Results for films with (0001) faces (work function and density of states near the Fermi level)

The table lists 11 films with (0001) faces with their work function and density of states near the Fermi level. Every value comes from my PBEsol calculations in VASP.

| crystal | crystal structure | film | work function (eV) | DOS within 0.2 eV of the Fermi level (states/eV per atom) |
|---|---|---|---|---|
| ZrTaSi4(0001) | – | 9 Å, Zr at the surface | 3.463 | 0.596 |
| NbSi2(0001) | – | 9 Å, Nb at the surface | 4.050 | 0.763 |
| Li2Ag(0001) | – | 15 Å, Ag at the surface | 4.066 | 0.380 |
| TaSi2(0001) | – | 9 Å, Ta at the surface | 4.250 | 0.739 |
| TaGe2(0001) | – | 9 Å, Ta at the surface | 4.397 | 0.683 |
| Ti(0001) | hcp | 11.5 Å | 4.562 | 1.418 |
| TiCoO3(0001) | R-3 | 18.4 Å | 4.845 | 0.675 |
| Zr6SiCN2(0001) | – | 10 Å, Si at the surface | 5.096 | 0.821 |
| Fe2Co3(0001) | – | 10 Å, Fe at the surface | 5.116 | 1.137 |
| Rh(0001) | hcp | 4.4 Å | 5.288 | 1.859 |
| Rh3W(0001) | P6_3/mmc | 10.8 Å | 5.332 | 1.021 |

I see a general trend: a higher density of states near the Fermi level usually comes with a larger work function. One case that goes against this is NbSi2(0001) and TiCoO3(0001): NbSi2(0001) has the higher density of states near the Fermi level of the two (0.763 states/eV per atom against 0.675 states/eV per atom), yet its work function of 4.050 eV is smaller than the 4.845 eV of TiCoO3(0001).